The following table summarises the elastic constant C13, elastic constant C12 and effective electron mass of 15 crystals that contain cadmium, each calculated with PBE as implemented in VASP 6.6.1.

```json
[
  {"crystal": "Mg2ZnCdS4", "structure": "I-42m", "C13 (GPa)": 50, "C12 (GPa)": 51, "electron mass (mₑ)": 0.211},
  {"crystal": "Zn2Cd2SeS3", "structure": "P3m1", "C13 (GPa)": 37, "C12 (GPa)": 44, "electron mass (mₑ)": 0.122},
  {"crystal": "Cd5Se4S", "structure": "R3m", "C13 (GPa)": 32, "C12 (GPa)": 36, "electron mass (mₑ)": 0.062},
  {"crystal": "ZnCd3Te4", "structure": "P3m1", "C13 (GPa)": 23, "C12 (GPa)": 29, "electron mass (mₑ)": 0.059},
  {"crystal": "LiCdPO4", "structure": "I-4", "C13 (GPa)": 49, "C12 (GPa)": 42, "electron mass (mₑ)": 0.567},
  {"crystal": "Ga2CdTe4", "structure": "I-4", "C13 (GPa)": 20, "C12 (GPa)": 15, "electron mass (mₑ)": 0.111},
  {"crystal": "RbScCdN2", "structure": "P-4m2", "C13 (GPa)": 10, "C12 (GPa)": 56, "electron mass (mₑ)": 0.253},
  {"crystal": "Zn2CdSe3", "structure": "P3m1", "C13 (GPa)": 32, "C12 (GPa)": 35, "electron mass (mₑ)": 0.072},
  {"crystal": "BaCd2AsP", "structure": "P4mm", "C13 (GPa)": 25, "C12 (GPa)": 15, "electron mass (mₑ)": 0.207},
  {"crystal": "ZnCd2HgS4", "structure": "P3m1", "C13 (GPa)": 39, "C12 (GPa)": 43, "electron mass (mₑ)": 0.092},
  {"crystal": "CdPbF4", "structure": "P4/mmm", "C13 (GPa)": 56, "C12 (GPa)": 68, "electron mass (mₑ)": 0.499},
  {"crystal": "Mg3Zn2CdS6", "structure": "P3m1", "C13 (GPa)": 38, "C12 (GPa)": 43, "electron mass (mₑ)": 0.199},
  {"crystal": "MgCdSeS", "structure": "P3m1", "C13 (GPa)": 34, "C12 (GPa)": 40, "electron mass (mₑ)": 0.153},
  {"crystal": "TaCd2BiO6", "structure": "R-3", "C13 (GPa)": 92, "C12 (GPa)": 121, "electron mass (mₑ)": 0.440},
  {"crystal": "Mg2Cd2TeS3", "structure": "P3m1", "C13 (GPa)": 32, "C12 (GPa)": 38, "electron mass (mₑ)": 0.143}
]
```

The elastic constant C13 is highest for TaCd2BiO6 (92 GPa) and lowest for RbScCdN2 (10 GPa). Looking down the table, one sees that the elastic constant C12 mostly follows the elastic constant C13: crystals with a higher elastic constant C13 usually have a higher elastic constant C12. The trend does not hold for MgCdSeS and RbScCdN2. Although MgCdSeS has the higher elastic constant C13 of the two (34 GPa against 10 GPa), its elastic constant C12 is lower than that of RbScCdN2 (40 GPa against 56 GPa). It should be kept in mind that such calculations cannot tell whether every one of these crystals can actually be made. Some are known only on paper.